The table below lists the lattice parameter a, density and band gap of 16 crystals of space group P2 that contain oxygen, calculated with r2SCAN in VASP 6.6.1. The mean atomic mass is determined by the formula and does not depend on the calculations.

| crystal | a (Å) | density (g/cm³) | band gap (eV) | mean atomic mass (u) |
|---|---|---|---|---|
| ZrHfNb2O8 | 4.8216 | 6.7 | 0.0 | 49 |
| ZrHf2NbO8 | 5.6544 | 6.7 | 0.0 | 56 |
| MgCuMo2O8 | 4.6600 | 5.2 | 0.3 | 34 |
| Hf2TiVO8 | 5.4478 | 6.5 | 0.4 | 49 |
| Hf2WGeO8 | 5.6603 | 7.4 | 1.2 | 62 |
| SiGe2Sn3O12 | 5.1099 | 4.1 | 2.9 | 40 |
| HfSn3O8 | 4.7945 | 7.7 | 3.0 | 55 |
| ZrHfTiSiO8 | 5.3757 | 5.5 | 3.1 | 39 |
| LaYNb2O8 | 5.1975 | 5.8 | 3.8 | 45 |
| Lu2TaNbO8 | 5.0644 | 8.8 | 4.0 | 63 |
| HfSi2SnO8 | 5.2485 | 6.1 | 4.3 | 40 |
| HfSi2GeO8 | 5.1783 | 5.9 | 4.5 | 36 |
| LaLuTa2O8 | 5.1674 | 8.6 | 4.5 | 67 |
| TiSiGeO6 | 5.2760 | 2.7 | 4.7 | 27 |
| HfSiGeO6 | 5.3133 | 3.9 | 5.1 | 42 |
| ZrSiGeO6 | 5.3127 | 2.9 | 5.2 | 32 |

At the top of the range for density is Lu2TaNbO8, with 8.8 g/cm³. At the bottom is TiSiGeO6, with 2.7 g/cm³. As the mean atomic mass becomes higher, the density mostly becomes higher too, with some exceptions. Compare HfSiGeO6 with HfSi2GeO8: HfSiGeO6 has the higher mean atomic mass (42 u against 36 u) but the lower density (3.9 g/cm³ against 5.9 g/cm³). The volume per atom of HfSiGeO6 is 17.918 Å³, compared with 10.230 Å³ for HfSi2GeO8. Density is the mean atomic mass over the volume per atom, so the extra room taken by the atoms of HfSiGeO6 outweighs their greater mass and makes it the less dense crystal. The density increases steadily along the series TiSiGeO6 2.7 g/cm³, ZrSiGeO6 2.9 g/cm³, HfSiGeO6 3.9 g/cm³, in which a single element is replaced by the next one down its group. Averaged over the 7 crystals that contain silicon, the density is 4.4 g/cm³. The remaining crystals average 7.0 g/cm³.

Not all of these crystals are necessarily obtainable in practice. Some exist only on paper, and calculations like these cannot settle the question.